We calculated the work function and surface energy of 14 films with (001) faces with PBEsol, using Quantum ESPRESSO. The results are given in the table.

| crystal | crystal structure | film | work function (eV) | surface energy (J/m²) |
|---|---|---|---|---|
| NaTl(001) | Fd-3m | 11.2 Å | 3.0 | 0.4 |
| Ti2N(001) | rutile | 4.5 Å | 3.5 | 2.9 |
| Hf3C2N(001) | Immm | 19.4 Å | 3.8 | 4.2 |
| Al4Cu(001) | Immm | 21.1 Å | 4.0 | 1.0 |
| YSb(001) | rock salt | 6.1 Å | 4.0 | 0.6 |
| BiSb(001) | P2/m | 19.2 Å | 4.2 | 0.3 |
| TiAl2(001) | I4_1/amd | 12.1 Å | 4.3 | 1.8 |
| Ta2NbSi3Ge3(001) | C2 | 6.7 Å | 4.3 | 2.3 |
| ZrSi2(001) | Cmcm | 9.1 Å | 4.4 | 1.7 |
| CoSi(001) | P2_13 | 8.8 Å | 4.6 | 2.3 |
| MoGe(001) | P2_13 | 4.9 Å | 4.6 | 1.8 |
| IrO2(001) | I4_1/amd | 12.1 Å | 5.0 | 1.5 |
| GaInS3(001) | C2/m | 21.0 Å | 5.6 | 0.7 |
| AuO2(001) | I4_1/amd | 9.5 Å | 6.5 | 1.5 |

We find no clear link between the surface energy and the work function here. Of all entries, AuO2(001) has the largest work function (6.5 eV). NaTl(001) has the smallest (3.0 eV).